The shear modulus and Debye temperature reported here for 8 crystals that contain tungsten are calculated values. I obtained them with PET-OMAD-S, as implemented in UPET 0.3.1, and list them in the table. The mean atomic mass is given for reference and comes from the chemical formula, not from any calculation.

```json
[
  {"crystal": "W2MoSn6", "structure": "C222", "shear modulus (GPa)": 68.66, "elastic Debye temperature (K)": 305.5, "mean atomic mass (u)": 130.65},
  {"crystal": "ZnCdW2O8", "structure": "P2", "shear modulus (GPa)": 39.32, "elastic Debye temperature (K)": 328.5, "mean atomic mass (u)": 56.12},
  {"crystal": "PtW", "structure": "Pmma", "shear modulus (GPa)": 147.14, "elastic Debye temperature (K)": 357.1, "mean atomic mass (u)": 189.46},
  {"crystal": "ScInCu2W4O16", "structure": "C2", "shear modulus (GPa)": 49.62, "elastic Debye temperature (K)": 375.3, "mean atomic mass (u)": 53.26},
  {"crystal": "W3Ge4", "structure": "I4/mmm", "shear modulus (GPa)": 130.26, "elastic Debye temperature (K)": 418.1, "mean atomic mass (u)": 120.29},
  {"crystal": "HfNbWC3", "structure": "P3m1", "shear modulus (GPa)": 159.61, "elastic Debye temperature (K)": 535.8, "mean atomic mass (u)": 81.88},
  {"crystal": "W2MoO9", "structure": "Cmmm", "shear modulus (GPa)": 108.10, "elastic Debye temperature (K)": 587.8, "mean atomic mass (u)": 50.64},
  {"crystal": "WMo3Si8", "structure": "Immm", "shear modulus (GPa)": 161.43, "elastic Debye temperature (K)": 654.0, "mean atomic mass (u)": 58.03}
]
```

The calculated Debye temperature is lowest for W2MoSn6, with 305.5 K, and highest for WMo3Si8, with 654.0 K. The shear modulus and the Debye temperature broadly go together in this table. A higher shear modulus usually comes with a higher Debye temperature. I find a departure from this tendency in PtW and W2MoO9. The shear modulus is 147.14 GPa for PtW and 108.10 GPa for W2MoO9, so it is higher for PtW, yet the Debye temperature of PtW, 357.1 K, is lower than the 587.8 K of W2MoO9. The mean Debye temperature is 515.8 K among the 3 crystals that contain molybdenum and 403.0 K among those that do not.